Results for point defects in crystals that contain tin: defect formation energy and outward shift of the neighbours

This table contains defect formation energy and outward shift of the neighbours of 12 point defects in crystals that contain tin, computed at the MACE-MPA-0 level with MACE.

```
crystal	crystal structure	defect	defect formation energy (eV)	mean outward shift of neighbours (Å)
TiSn3O8	Cmmm	Sn vacancy (site 2 of 2), cell of 23 atoms	11.1	0.14
Ba3Sn2PbO9	P-3m1	Sn vacancy, cell of 29 atoms	9.7	0.14
BaSnO3	Cmmm	Ba vacancy, −1.2% biaxial strain in the (110) plane, cell of 29 atoms	8.1	0.13
Ge5SnN8	F-43m	Ge-on-N antisite (next to 3 Ge and 1 Sn), cell of 28 atoms	5.7	0.27
Zn2Sn3O8	P6_3mc	O vacancy (next to 3 Sn), cell of 25 atoms	4.1	-0.03
SiSn	zinc blende	Sn vacancy, cell of 31 atoms	2.7	-0.35
Si3Ge4Sn	Amm2	Ge vacancy (next to 4 Si), −2% biaxial strain in the (001) plane, cell of 31 atoms	2.5	-0.19
SnC	P6_3mc	C vacancy (site 2 of 3), cell of 35 atoms	1.3	-0.07
CdSnTeSe	R3m	Sn-on-Te antisite, cell of 28 atoms	1.1	-0.05
Si4GeSn3	P2	Si vacancy (site 2 of 3), cell of 31 atoms	1.0	-0.33
LiLaSnP2	Pmmm	P vacancy, cell of 29 atoms	0.6	-0.49
CdSnAsP	R3m	P vacancy, cell of 27 atoms	0.4	-0.04
```

The largest outward shift of the neighbours in the table is found for the Ge-on-N antisite in Ge5SnN8 (0.27 Å), the smallest for the P vacancy in LiLaSnP2 (−0.49 Å). In general, the defect formation energy is higher where the outward shift of the neighbours is larger.

Not all crystals follow this pattern. For the P vacancy in CdSnAsP, the outward shift of the neighbours is −0.04 Å and thus larger than the −0.35 Å of the Sn vacancy in SiSn, while the defect formation energy of the P vacancy in CdSnAsP (0.4 eV) is lower than that of the Sn vacancy in SiSn (2.7 eV). The 3 crystals that contain silicon have a mean outward shift of the neighbours of −0.29 Å, against 0.00 Å for the remaining crystals.

Neutral defects are assumed throughout, with energies for atoms exchanged with the pure elements.